**Data set: point defects in crystals that contain niobium and their change in volume per atom, substitution energy and distance to the site's neighbours**

The table lists 10 point defects in crystals that contain niobium together with their change in volume per atom, substitution energy and distance to the site's neighbours. All values were calculated with r2SCAN+SOC in the unnamed code.

```
crystal	crystal structure	defect	change in volume (%)	substitution energy (eV)	mean distance to neighbours (Å)
NbCu3S4	P-43m	Ir-doped, cell of 32 atoms	0.2	4.9	2.262
NbN	WC type	Ru-doped, cell of 36 atoms	-0.2	3.8	2.318
NbS	NiAs type	Cl-doped, cell of 36 atoms	1.0	1.7	2.729
Zr2NbC2N	P-3m1	W-doped, cell of 24 atoms	-0.9	1.6	2.247
NbIr	P4/mmm	Mo-doped, cell of 32 atoms	-0.3	0.3	2.769
Nb4Al3	P6/mmm	Zn-doped, cell of 28 atoms	-0.4	0.2	2.806
Nb2GaC	P6_3/mmc	Ge-doped, cell of 32 atoms	-0.1	0.1	2.972
Nb	bcc	Zn-doped, cell of 32 atoms	-0.7	0.0	2.833
TiNbAl2Ru4	R-3m	Hf-doped, cell of 32 atoms	0.5	0.0	2.681
KNbO3	Amm2	Ba-doped, cell of 30 atoms	-0.6	-2.1	2.820
```

The substitution energy ranges from −2.1 eV for Ba-doped KNbO3 to 4.9 eV for Ir-doped NbCu3S4. So Ir-doped NbCu3S4 has the highest value, and Ba-doped KNbO3 has the lowest. There is a general trend between the substitution energy and the distance to the site's neighbours. It is not strict, but a higher substitution energy mostly means a smaller distance to the site's neighbours.

An example against the trend is Zn-doped Nb4Al3 compared with Hf-doped TiNbAl2Ru4. With 0.2 eV against 0.0 eV, Zn-doped Nb4Al3 has the higher substitution energy. Its distance to the site's neighbours, however, is larger: 2.806 Å against 2.681 Å. Next, compare Ru-doped NbN with W-doped Zr2NbC2N. This comparison also goes against the tendency. The substitution energy is 3.8 eV for Ru-doped NbN and 1.6 eV for W-doped Zr2NbC2N, so the substitution energy of Ru-doped NbN is higher. The distance to the site's neighbours is 2.318 Å for Ru-doped NbN and 2.247 Å for W-doped Zr2NbC2N. Thus the distance to the site's neighbours of Ru-doped NbN is larger than that of W-doped Zr2NbC2N. The defects have no net charge. Atoms removed or added are exchanged with the pure elements.